Table of calculated density, Young's modulus and transverse speed of sound: crystals of space group C2/c that contain oxygen

Below are 13 crystals of space group C2/c that contain oxygen, each with its density, Young's modulus and transverse speed of sound as calculated with SevenNet-l3i5 in SevenNet.

| crystal | density (g/cm³) | Young's modulus (GPa) | transverse speed of sound (km/s) |
|---|---|---|---|
| CdCoO3 | 6.3 | 47.48 | 1.626 |
| MgTeH2O5 | 3.5 | 54.94 | 2.502 |
| CaCdSi2O6 | 4.0 | 83.14 | 2.823 |
| MgZnGe2O6 | 4.7 | 93.86 | 2.837 |
| CdSi2SnO6 | 4.8 | 96.76 | 2.780 |
| SbAsO5 | 4.7 | 97.82 | 2.854 |
| ZrHf3O8 | 9.2 | 114.46 | 2.122 |
| Ca2In2O5 | 5.1 | 115.84 | 2.955 |
| LaYSi2O7 | 4.2 | 118.28 | 3.235 |
| LuScTi2O7 | 4.6 | 119.12 | 3.083 |
| LuTiSi2O7 | 4.9 | 122.68 | 3.028 |
| Ga2Ge2O7 | 4.8 | 122.93 | 3.178 |
| LuYSi2O7 | 5.0 | 162.50 | 3.519 |

Where the transverse speed of sound is higher, the Young's modulus is mostly higher too. The tendency does not hold between CaCdSi2O6 and ZrHf3O8: the transverse speed of sound is 2.823 km/s for CaCdSi2O6 and 2.122 km/s for ZrHf3O8, but the Young's modulus is 83.14 GPa for CaCdSi2O6 and 114.46 GPa for ZrHf3O8, so CaCdSi2O6 has the lower Young's modulus. CdCoO3 marks the lower end of the Young's modulus values with 47.48 GPa, and LuYSi2O7 the upper end with 162.50 GPa.